Minimum direct gaps across crystals of space group P-6m2, computed values

The values in the table are computed ones: the minimum direct gaps of 10 crystals of space group P-6m2, from LDA runs in CP2K. We list the mean atomic mass as well, but it is fixed by the formula and not computed in these runs.

| crystal | mean atomic mass (u) | minimum direct gap (eV) |
|---|---|---|
| InSe | 96.9 | 0.188 |
| Y2GaInS6 | 55.5 | 0.329 |
| CrMoTe4 | 109.7 | 0.405 |
| GaBP2 | 35.6 | 0.602 |
| InS | 73.4 | 0.604 |
| CrMoSe4 | 77.3 | 0.608 |
| GaSe | 74.3 | 0.729 |
| AlSe | 53.0 | 2.001 |
| Al2GaInO6 | 33.5 | 2.112 |
| AlB5N6 | 13.8 | 3.556 |

A lower mean atomic mass is usually found in the crystals with a larger minimum direct gap, although not in every case. An example that breaks the trend is CrMoSe4, which has a larger minimum direct gap than Y2GaInS6 (0.608 eV and 0.329 eV) but a mean atomic mass that is higher (77.3 u and 55.5 u). For GaBP2 the minimum direct gap is 0.602 eV, for CrMoSe4 it is 0.608 eV, almost the same. Their mean atomic mass, on the other hand, is 35.6 u and 77.3 u. Averaged over the 3 crystals that contain aluminium, the minimum direct gap is 2.556 eV. For the remaining crystals the average is 0.495 eV.